The following table gives c-axis thermal expansion coefficient at 300 K, formation energy and minimum optical phonon frequency for each of 8 crystals of space group P4/mmm, as calculated at the r2SCAN level in VASP.

| crystal | c-axis thermal expansion coefficient at 300 K (×10⁻⁶/K) | formation energy (eV/atom) | min. optical phonon at Γ (cm⁻¹) |
|---|---|---|---|
| SrAgO2 | 27.3 | -1.7021 | 99 |
| K2PtCl4 | 57.9 | -1.5672 | 89 |
| TaRh | 2.9 | -0.4944 | 137 |
| K2PdCl4 | 56.2 | -1.6101 | 89 |
| TaPt | 5.3 | -0.6857 | 116 |
| SrAuO2 | 34.6 | -1.6196 | 69 |
| TaPd | 7.6 | -0.2779 | 126 |
| K2NiCl4 | 58.7 | -1.6166 | 92 |

The c-axis thermal expansion coefficient at 300 K and the minimum optical phonon frequency tend to move in opposite directions: a larger c-axis thermal expansion coefficient at 300 K usually comes with a lower minimum optical phonon frequency. Not every pair follows the rule. For K2NiCl4 the c-axis thermal expansion coefficient at 300 K is 58.7 ×10⁻⁶/K and for SrAuO2 it is 34.6 ×10⁻⁶/K, yet the minimum optical phonon frequency of K2NiCl4 (92 cm⁻¹) is higher than that of SrAuO2 (69 cm⁻¹). Of all entries, TaRh shows the smallest c-axis thermal expansion coefficient at 300 K, 2.9 ×10⁻⁶/K, and K2NiCl4 the largest, 58.7 ×10⁻⁶/K.